# Calculated work function and surface energy for films with (010) faces

The following table contains calculated values: the work function and surface energy of 14 films with (010) faces, obtained with PBE in VASP.

```
crystal	crystal structure	film	work function (eV)	surface energy (J/m²)
W2SiGe3(010)	Amm2	4.7 Å	4.74	1.6
W3Mo(010)	Cmmm	4.5 Å	4.53	3.0
Ni2SiGe(010)	Pmc2_1	11.5 Å	4.37	1.9
CuSn4(010)	Ccce	18.1 Å	4.00	0.4
GaPd2(010)	Pnma	8.2 Å	4.57	1.3
HfPdSi(010)	Pnma	9.7 Å	4.39	2.3
Ni3Te2(010)	P2_1/m	7.6 Å	4.67	0.8
ZrHfCo4Si4(010)	C2/m	3.7 Å	4.66	2.3
NiPtGe2(010)	P2_1/m	7.3 Å	4.63	1.2
VNi2(010)	Immm	3.6 Å	4.66	2.8
WMo3N2(010)	Imm2	4.2 Å	3.80	1.9
NiPtRu2(010)	C2/m	5.4 Å	4.76	2.4
Al6Co(010)	Immm	9.4 Å	4.38	1.2
TiPdSi2(010)	Pmc2_1	14.4 Å	4.63	1.3
```

The surface energy does not follow the work function in any evident way here. With work function values of 4.66 eV and 4.63 eV, VNi2(010) and TiPdSi2(010) are close in this respect. Their surface energies, 2.8 J/m² and 1.3 J/m², are not.